# Calculated effective electron mass, band gap and effective hole mass of crystals that contain tellurium

Calculated effective electron mass, band gap and effective hole mass are tabulated for 8 crystals that contain tellurium. Calculations were done with PBE+D3 in SIESTA. The geometries used here come from an earlier relaxation with PBEsol.

| crystal | structure | electron mass (mₑ) | band gap (eV) | hole mass (mₑ) |
|---|---|---|---|---|
| CdTe | zinc blende | 0.07 | 0.8 | 0.17 |
| AlInHgTe4 | I-4 | 0.11 | 1.2 | 0.21 |
| MgCd3Te4 | P-43m | 0.10 | 1.3 | 0.23 |
| MgZn2Cd2Te5 | Imm2 | 0.10 | 1.3 | 0.23 |
| MgCdTe2 | P-4m2 | 0.13 | 1.6 | 0.30 |
| Zn4TeSeS2 | P3m1 | 0.14 | 0.7 | 0.30 |
| Mg3CdTe4 | P-43m | 0.16 | 2.0 | 0.36 |
| MgTe | zinc blende | 0.18 | 2.6 | 0.42 |

Of all entries, MgTe has the largest effective electron mass (0.18 mₑ) and CdTe the smallest (0.07 mₑ). Where the effective hole mass is larger, the effective electron mass is usually larger as well. Compare MgCd3Te4 (effective hole mass 0.23 mₑ, effective electron mass 0.10 mₑ) with AlInHgTe4 (effective hole mass 0.21 mₑ, effective electron mass 0.11 mₑ). MgCd3Te4 has the larger effective hole mass, yet the smaller effective electron mass. These calculations do not establish that every crystal listed can be made. Some of them exist only on paper.